**Results on mean nearest-neighbour distance and density for crystals of space group Pmm2 that contain nitrogen**

The following table gives calculated values for 10 crystals of space group Pmm2 that contain nitrogen. The mean nearest-neighbour distance and density were computed with LDA, and all runs were performed with VASP.

```
crystal	mean nearest-neighbour distance (Å)	density (g/cm³)
Al3B5N8	1.503	2.5
Ga4AsN3	2.009	6.2
AlGaAsN	2.076	4.9
ZrTiMo2N4	2.129	8.1
TaNb2VN4	2.143	9.9
Sc2AlInN4	2.152	5.6
HfTaNb2N4	2.179	11.9
ZrWN2	2.185	11.7
TaNbN2	2.199	11.9
TaNbCN	2.223	11.4
```

Where the mean nearest-neighbour distance is larger, the density is usually higher too. The comparison of TaNbCN with HfTaNb2N4 runs against this tendency. Although the mean nearest-neighbour distance of TaNbCN is larger, at 2.223 Å compared with 2.179 Å, its density of 11.4 g/cm³ is lower than the 11.9 g/cm³ of HfTaNb2N4.